**Table of maximum shift of a host atom, outward shift of the neighbours and defect formation energy for zinc vacancies**

Calculations with r2SCAN, carried out in VASP, yielded the maximum shift of a host atom, outward shift of the neighbours and defect formation energy of the 8 zinc vacancies shown in the table.

| crystal | crystal structure | defect | max. shift of a host atom (Å) | mean outward shift of neighbours (Å) | defect formation energy (eV) |
|---|---|---|---|---|---|
| ZnSnAs2 | R3m | Zn vacancy, cell of 27 atoms | 0.181 | -0.18 | 2.47 |
| MgZnTe2 | R3m | Zn vacancy (site 1 of 2), cell of 31 atoms | 0.142 | -0.02 | 2.89 |
| ZnS | wurtzite | Zn vacancy, cell of 35 atoms | 0.073 | -0.02 | 2.58 |
| LiZn3 | P6_3/mmc | Zn vacancy, cell of 23 atoms | 0.135 | -0.01 | 0.96 |
| Zn3SiGe2N6 | C2/m | Zn vacancy (site 1 of 2), cell of 35 atoms | 0.167 | 0.07 | 2.40 |
| ZnCdO2 | P3m1 | Zn vacancy (site 1 of 2), cell of 31 atoms | 0.263 | 0.21 | 6.18 |
| ScZnInO4 | R3m | Zn vacancy, cell of 27 atoms | 0.334 | 0.27 | 6.12 |
| MgZn5O6 | P3m1 | Zn vacancy (site 5 of 5), cell of 35 atoms | 0.323 | 0.29 | 6.14 |

In most cases, the outward shift of the neighbours is larger where the maximum shift of a host atom is larger. The tendency is not followed by the Zn vacancy in ZnSnAs2 and the Zn vacancy in LiZn3. Although the maximum shift of a host atom of the Zn vacancy in ZnSnAs2 is larger (0.181 Å against 0.135 Å), its outward shift of the neighbours is smaller than that of the Zn vacancy in LiZn3 (-0.18 Å against -0.01 Å). For the 3 crystals that contain oxygen, the mean maximum shift of a host atom amounts to 0.307 Å. For all others it is 0.140 Å. Neutral defects are assumed throughout, and their energies are referred to the pure elements, with which atoms are exchanged.